### Calculated shear modulus, Poisson's ratio and minimum optical phonon frequency of crystals that contain indium

The table covers 14 crystals that contain indium. Its columns give the shear modulus, Poisson's ratio and minimum optical phonon frequency, as calculated with PET-MAD-S 1.6 in UPET.

```json
[
  {"crystal": "In3Au7Sn2Bi3 (P3m1)", "shear modulus (GPa)": 3, "Poisson's ratio": 0.47, "min. optical phonon at Γ (cm⁻¹)": 13},
  {"crystal": "InAuPd2Sn2 (P-3m1)", "shear modulus (GPa)": 9, "Poisson's ratio": 0.44, "min. optical phonon at Γ (cm⁻¹)": 38},
  {"crystal": "AlInHgTe2S2 (C2)", "shear modulus (GPa)": 17, "Poisson's ratio": 0.27, "min. optical phonon at Γ (cm⁻¹)": 37},
  {"crystal": "InPd2Sb (P-6m2)", "shear modulus (GPa)": 18, "Poisson's ratio": 0.42, "min. optical phonon at Γ (cm⁻¹)": 107},
  {"crystal": "InAlSb2 (P-4m2)", "shear modulus (GPa)": 23, "Poisson's ratio": 0.29, "min. optical phonon at Γ (cm⁻¹)": 49},
  {"crystal": "GaIn2Sb3 (I-4m2)", "shear modulus (GPa)": 24, "Poisson's ratio": 0.27, "min. optical phonon at Γ (cm⁻¹)": 46},
  {"crystal": "InCu2Au (P-3m1)", "shear modulus (GPa)": 25, "Poisson's ratio": 0.39, "min. optical phonon at Γ (cm⁻¹)": 66},
  {"crystal": "InBSb2 (R3m)", "shear modulus (GPa)": 28, "Poisson's ratio": 0.27, "min. optical phonon at Γ (cm⁻¹)": 51},
  {"crystal": "LuIn2Si (P4/mmm)", "shear modulus (GPa)": 31, "Poisson's ratio": 0.30, "min. optical phonon at Γ (cm⁻¹)": -77},
  {"crystal": "Ga2InSbAs2 (Imm2)", "shear modulus (GPa)": 31, "Poisson's ratio": 0.26, "min. optical phonon at Γ (cm⁻¹)": 55},
  {"crystal": "InBAsP (P3m1)", "shear modulus (GPa)": 48, "Poisson's ratio": 0.26, "min. optical phonon at Γ (cm⁻¹)": 79},
  {"crystal": "NbInS2O2 (Cmmm)", "shear modulus (GPa)": 52, "Poisson's ratio": 0.32, "min. optical phonon at Γ (cm⁻¹)": -73},
  {"crystal": "YInN2 (P4/nmm)", "shear modulus (GPa)": 105, "Poisson's ratio": 0.22, "min. optical phonon at Γ (cm⁻¹)": 96},
  {"crystal": "Y6ScInN8 (C2/m)", "shear modulus (GPa)": 110, "Poisson's ratio": 0.21, "min. optical phonon at Γ (cm⁻¹)": 91}
]
```

The Poisson's ratio of In3Au7Sn2Bi3 is 0.47. This is the highest value in the table. The Poisson's ratio of Y6ScInN8 is the lowest, at 0.21. Most crystals with a higher shear modulus show a lower Poisson's ratio. InCu2Au and AlInHgTe2S2 are an exception. InCu2Au has the higher shear modulus (25 GPa against 17 GPa). Yet its Poisson's ratio is higher, at 0.39 against 0.27. The mean Poisson's ratio is 0.43 for the 3 crystals that contain gold. It is 0.28 for the rest.

An imaginary phonon frequency appears in the table as a negative value. Where one occurs, the structure is not stable in its present form. Calculations of this kind do not show whether all of these crystals can be made. Some of them exist only on paper.